Crystals that contain copper and their density and volume per atom

The density and volume per atom given below for 10 crystals that contain copper were obtained from RPBE calculations performed with VASP. The mean atomic mass is fixed by the chemical formula and is therefore not a result of the calculations.

```
crystal             density (g/cm³)  volume per atom (Å³)  mean atomic mass (u)
Cu3O2 (I4/mmm)                 5.80                  12.7                 44.53
CuO (rock salt)                6.68                   9.9                 39.77
CuO (C2/c)                     5.69                  11.6                 39.77
ZrCu (rock salt)               6.45                  19.9                 77.39
CuPt (P4/nmm)                 15.12                  14.2                129.31
CuO (zinc blende)              5.48                  12.1                 39.77
CuAu (R-3m)                   13.71                  15.8                130.26
Cu2O (Pn-3m)                   5.72                  13.8                 47.70
Cu3SbS4 (I-42m)                4.40                  20.8                 55.08
Cu3Au (Cu3Au type)            11.51                  14.0                 96.90
```

- Across the table, the density is highest for CuPt (15.12 g/cm³) and lowest for Cu3SbS4 (4.40 g/cm³).
- On the whole, the density tends to be higher where the mean atomic mass is higher.
- Cu3SbS4 and CuO (rock salt) provide a counterexample. The mean atomic mass of Cu3SbS4 is higher (55.08 u against 39.77 u), but the density of Cu3SbS4 is lower (4.40 g/cm³ against 6.68 g/cm³).
- The volume per atom is 20.8 Å³ for Cu3SbS4 and 9.9 Å³ for CuO (rock salt). This difference outweighs the heavier atoms of Cu3SbS4, which is why Cu3SbS4 is the less dense crystal, density being the ratio of mean atomic mass to volume per atom.